## Computed minimum direct gap and lattice parameter a of crystals of space group F-43m that contain oxygen

Below are PBEsol values of minimum direct gap and lattice parameter a for 14 crystals of space group F-43m that contain oxygen, obtained with VASP 6.6.1.

| crystal | minimum direct gap (eV) | a (Å) |
|---|---|---|
| TlClO4 | 4.69 | 7.5462 |
| BaCaZrSnO6 | 3.93 | 8.2281 |
| BaCaHfSnO6 | 3.82 | 8.1879 |
| SrCaTaAlO6 | 3.56 | 7.7243 |
| SrCaZrHfO6 | 3.45 | 8.1968 |
| BaSrZrHfO6 | 3.37 | 8.2893 |
| LaTiAlGeO6 | 2.65 | 7.5971 |
| SrCaZrTiO6 | 2.43 | 7.9837 |
| CaTaNbO6 | 1.75 | 7.8596 |
| BaNaTiNbO6 | 1.65 | 7.9122 |
| Be4TeO7 | 1.41 | 7.6047 |
| KHfTiBiO6 | 1.29 | 7.9632 |
| NaYCo4O8 | 0.90 | 8.3313 |
| Li5BiO | 0.19 | 7.8142 |

The minimum direct gap ranges from 0.19 eV for Li5BiO to 4.69 eV for TlClO4. Across the table, the lattice parameter a gives little indication of the minimum direct gap.